Young's modulus and bulk modulus across crystals of space group C2

Calculated Young's modulus and bulk modulus for 13 crystals of space group C2. Method: GFN1-xTB. Code: tblite.

```
crystal,Young's modulus (GPa),bulk modulus (GPa)
Si2Ge3Sn6Pb,51,52
In7As2P5,57,63
Al2Ga2SbAs3,66,61
Al2Ga4SbAs4P,74,61
Al2GaIn2P5,85,71
Al2AsP,86,69
AlGa3In2P6,89,72
ScAlGa2In4N8,90,85
Al2Ga3InP6,93,71
ZrTi5C2N2,209,204
SiGe7Sn2C10,254,166
B5As2P3,311,158
Ti2VCN2,311,242
```

For bulk modulus, Ti2VCN2 is at the top with 242 GPa and Si2Ge3Sn6Pb at the bottom with 52 GPa. Crystals with a higher Young's modulus mostly have a higher bulk modulus too. Not without exceptions.

Compare B5As2P3 and ZrTi5C2N2. B5As2P3 has the higher Young's modulus, 311 GPa against 209 GPa. But its bulk modulus is lower, 158 GPa against 204 GPa. 3 crystals contain carbon. Their mean bulk modulus is 204 GPa. The others average 76 GPa.